## Results for crystals of space group P-6m2: maximum atomic spin moment and mean nearest-neighbour distance

The table lists 16 crystals of space group P-6m2 with their maximum atomic spin moment and mean nearest-neighbour distance, all calculated with PBEsol in VASP 6.6.1.

| crystal | max. spin moment of an atom (μB) | mean nearest-neighbour distance (Å) |
|---|---|---|
| TiTa8AlC6 | 0.2 | 2.274 |
| Nb4CrN5 | 0.3 | 2.167 |
| HgOs4Pb | 0.6 | 2.581 |
| Fe7Ni | 1.0 | 2.380 |
| V3Mn3Pb2 | 1.3 | 2.520 |
| LaZnCo4 | 1.3 | 2.501 |
| Al2Co3Rh3 | 1.4 | 2.558 |
| Fe4Sb2TeSe | 1.5 | 2.487 |
| Co3NiCu3Ag | 1.6 | 2.479 |
| GaIn2FeS6 | 2.1 | 2.386 |
| YFeNi3Pt | 2.6 | 2.504 |
| BaSrMn2O6 | 2.7 | 2.074 |
| La2FeP2Se | 3.2 | 2.559 |
| FeCN2 | 3.3 | 1.454 |
| MnZnSe2 | 4.3 | 2.495 |
| DyFePt4 | 4.6 | 2.684 |

Knowing the maximum atomic spin moment of a crystal in this set says little about its mean nearest-neighbour distance. Of the crystals in the table, DyFePt4 has the largest maximum atomic spin moment, 4.6 μB, and TiTa8AlC6 the smallest, 0.2 μB.